The table lists the substitution energy, change in volume per atom and distance to the site's neighbours of 6 zinc-doped crystals that contain nitrogen, calculated with PBE in the unnamed plane-wave code.

```
crystal   crystal structure                      defect  substitution energy (eV)  change in volume (%)  mean distance to neighbours (Å)
Y3In2N5                R-3m  Zn-doped, cell of 30 atoms                     1.290                 -0.83                           2.4002
YGa2N3                 P3m1  Zn-doped, cell of 24 atoms                     2.177                  0.50                           2.0957
YAlInN3                P3m1  Zn-doped, cell of 54 atoms                     3.150                  0.68                           2.3044
Mg3BN3             P6_3/mmc  Zn-doped, cell of 56 atoms                     3.608                  1.32                           1.7930
AlGaB4N6                 Cm  Zn-doped, cell of 72 atoms                     4.118                  0.21                           1.8910
BN              zinc blende  Zn-doped, cell of 54 atoms                     7.206                  3.10                           1.8217
```

Where the substitution energy is higher, the distance to the site's neighbours is mostly smaller. An exception is Zn-doped YAlInN3. With a higher substitution energy than Zn-doped YGa2N3 (3.150 eV and 2.177 eV), it has the larger distance to the site's neighbours (2.3044 Å and 2.0957 Å). Crystals that contain boron, 3 in number, show a mean distance to the site's neighbours of 1.8352 Å, while the others show 2.2668 Å.

Only neutral defects are considered. The pure elements serve as the reservoir for exchanged atoms.